**Summary of band gaps in crystals that contain sulfur**

Using GPAW with r2SCAN, we computed band gaps for 9 crystals that contain sulfur. The values follow. The geometries come from an earlier PBEsol relaxation. Unlike the other columns, the mean atomic mass follows from the formula alone.

| crystal | structure | band gap (eV) | mean atomic mass (u) |
|---|---|---|---|
| ZnBeS2 | P-4m2 | 3.482 | 35 |
| LiZnPS4 | I-4 | 3.003 | 33 |
| AlAgS2 | I-42d | 2.464 | 50 |
| TiAg4S4 | I-42m | 1.531 | 68 |
| AlGaIn2S5O | Cm | 1.192 | 50 |
| Ga2CS | R3m | 1.188 | 46 |
| ZrHfS4 | P-4m2 | 1.132 | 66 |
| Cu2SnS3 | Cc | 0.000 | 57 |
| Co3Sn2S2 | R-3m | 0.000 | 68 |

Where the mean atomic mass is higher, the band gap is usually smaller. An exception: TiAg4S4 has the higher mean atomic mass (68 u against 57 u for Cu2SnS3) but a larger band gap (1.531 eV against 0.000 eV).